# Table of longitudinal speed of sound, elastic constant C13 and effective hole mass for crystals of three elements

The table below gives the longitudinal speed of sound, elastic constant C13 and effective hole mass of 9 crystals of three elements, calculated with PBEsol in the unnamed code.

| crystal | structure | longitudinal speed of sound (km/s) | C13 (GPa) | hole mass (mₑ) |
|---|---|---|---|---|
| Sr3P2O8 | R-3m | 5.86 | 55.1 | 2.023 |
| NbInS4 | I-4 | 2.73 | 12.7 | 0.929 |
| Ca3MnO4 | P4/mmm | 7.61 | 71.6 | 0.866 |
| NaAlS2 | I-42d | 4.93 | 32.2 | 0.737 |
| CsInS2 | I4/mcm | 3.05 | 7.5 | 0.688 |
| Al6SbAs5 | P3m1 | 5.55 | 35.9 | 0.278 |
| Al3SbAs2 | P3m1 | 5.32 | 34.4 | 0.227 |
| CaMg2Sb2 | P-3m1 | 4.47 | 23.1 | 0.206 |
| Ga2AsP | P-4m2 | 5.43 | 54.4 | 0.144 |

Of the crystals in the table, Ca3MnO4 has the highest elastic constant C13, at 71.6 GPa, and CsInS2 has the lowest elastic constant C13, at 7.5 GPa. Crystals with a higher elastic constant C13 tend, on the whole, to have a higher longitudinal speed of sound as well.

An exception can be seen in NbInS4, whose elastic constant C13 (12.7 GPa) is higher than that of CsInS2 (7.5 GPa), while its longitudinal speed of sound (2.73 km/s) is lower than that of CsInS2 (3.05 km/s). Averaged over the 3 crystals that contain sulfur, the elastic constant C13 is 17.5 GPa. For the remaining crystals it is 45.8 GPa.